For 6 crystals that contain indium I calculated the Poisson's ratio, elastic constant C44 and Young's modulus with MACE-MPA-0, using MACE, and collected the results below.

| crystal | structure | Poisson's ratio | C44 (GPa) | Young's modulus (GPa) |
|---|---|---|---|---|
| InCuSn2 | P4/mmm | 0.4484 | 8 | 16.7 |
| GaIn2SbAs2 | P-3m1 | 0.3367 | 33 | 55.4 |
| InMo4Se8 | F-43m | 0.3116 | 36 | 84.3 |
| InCuAg | I4mm | 0.4077 | 36 | 44.7 |
| AlIn3O6 | R3 | 0.3015 | 72 | 196.6 |
| Al2Ga3InN6 | P3m1 | 0.2644 | 74 | 229.6 |

The highest Young's modulus belongs to Al2Ga3InN6 (229.6 GPa), the lowest to InCuSn2 (16.7 GPa). Poisson's ratio and Young's modulus put the crystals in exactly opposite orders, with no crystal out of line.